For 17 films with (010) faces that contain germanium, I calculated the density of states near the Fermi level and mean nearest-neighbour distance with PBE in Quantum ESPRESSO. The results are in the table below.

| crystal | crystal structure | film | DOS within 0.2 eV of the Fermi level (states/eV per atom) | mean nearest-neighbour distance (Å) |
|---|---|---|---|---|
| TaW2Si2Ge(010) | – | 8 Å, Ta at the surface | 0.43 | 2.67 |
| TiSiGe(010) | Imm2 | 8.7 Å | 0.44 | 2.66 |
| SrZrAl2Ge2(010) | Imm2 | 8.5 Å | 0.47 | 2.65 |
| W3SiGe5(010) | Fmm2 | 21.2 Å | 0.50 | 2.62 |
| WSiGe(010) | Cmcm | 12.1 Å | 0.53 | 2.61 |
| WMoSi2Ge2(010) | Cmmm | 12.1 Å | 0.43 | 2.59 |
| VMoGe4(010) | P2_1/m | 6.9 Å | 0.75 | 2.55 |
| PdPtGe2(010) | Pmn2_1 | 5.8 Å | 0.58 | 2.52 |
| MoSiGe(010) | P2_1/m | 6.8 Å | 0.37 | 2.51 |
| Pd2SiGe(010) | Pmn2_1 | 11.6 Å | 0.47 | 2.49 |
| Pt4Si2GeSn(010) | – | 12 Å, Sn at the surface | 0.44 | 2.44 |
| NiPdSiGe(010) | Pmc2_1 | 6.1 Å | 0.53 | 2.37 |
| CoCuSiGe(010) | Pmn2_1 | 11.3 Å | 0.60 | 2.34 |
| Ni2SiGe(010) | Pmn2_1 | 16.0 Å | 0.45 | 2.33 |
| NiPtSiGe(010) | P2_1/m | 5.4 Å | 0.58 | 2.33 |
| W2Si2GeC(010) | – | 8 Å, C at the surface | 0.54 | 2.30 |
| Ge3Pb3Se2O10(010) | – | 10 Å, Se at the surface | 0.33 | 2.04 |

Across these crystals, the mean nearest-neighbour distance and the density of states near the Fermi level vary without any clear relation to each other.